Below are the band gap and formation energy of 10 crystals of space group R3m that contain fluorine. All values come from calculations with PBEsol in SIESTA 5.4.2.

| crystal | band gap (eV) | formation energy (eV/atom) |
|---|---|---|
| Ni2NF | 0.000 | −0.42 |
| Co2NF | 0.000 | −0.54 |
| Fe2NF | 0.000 | −0.71 |
| Zn2NF | 0.000 | −0.81 |
| Mg2NF | 0.000 | −1.61 |
| Pb2ClF3 | 3.792 | −2.10 |
| Ca2ClF3 | 5.978 | −3.66 |
| Ba2ClF3 | 5.997 | −3.68 |
| Sr2ClF3 | 5.947 | −3.70 |
| CaHfO2F2 | 4.553 | −3.74 |

As a tendency, a larger band gap goes with a lower formation energy. A few crystals may depart from it. An exception can be seen in Ca2ClF3 and CaHfO2F2. With a band gap of 5.978 eV against 4.553 eV, Ca2ClF3 has the larger band gap, and still its formation energy is higher: −3.66 eV/atom against −3.74 eV/atom for CaHfO2F2. A mean band gap of 0.000 eV is found for the 5 crystals that contain nitrogen, against 5.253 eV for the remaining ones.